Computed density, mean nearest-neighbour distance and band gap for a set of crystals of space group Ima2

The following table summarises calculated density, mean nearest-neighbour distance and band gap for 8 crystals of space group Ima2, obtained with PBEsol in SIESTA. The column for the mean atomic mass requires no calculation, as its values are determined by the chemical formula alone.

```
crystal      density (g/cm³)  mean nearest-neighbour distance (Å)  band gap (eV)  mean atomic mass (u)
SiGeC                  4.544                               1.8741            0.0                    38
MgSnP2                 4.034                               2.6245            0.0                    51
AlGa2InAsP3            4.145                               2.4176            1.0                    56
MgSnAs2                5.413                               2.7651            0.0                    73
AlInSbAs               4.882                               2.5848            0.0                    85
MgSnSb2                5.978                               2.9602            0.0                    97
Ba2ZnBiP               6.006                               2.8900            0.4                   116
Ba2ZnBiAs              6.263                               2.9325            0.5                   125
```

The mean atomic mass and the mean nearest-neighbour distance broadly rise together. Where the mean atomic mass is higher, the mean nearest-neighbour distance is usually larger too. The trend does not hold for every pair. For AlGa2InAsP3 the mean atomic mass is 56 u, higher than the 51 u of MgSnP2, but the mean nearest-neighbour distance of AlGa2InAsP3 is 2.4176 Å, which is smaller than the 2.6245 Å found for MgSnP2. At 2.9602 Å, the mean nearest-neighbour distance of MgSnSb2 is largest among these crystals, and at 1.8741 Å, that of SiGeC is smallest.

It is well established that PBEsol usually gives band gaps smaller than those measured.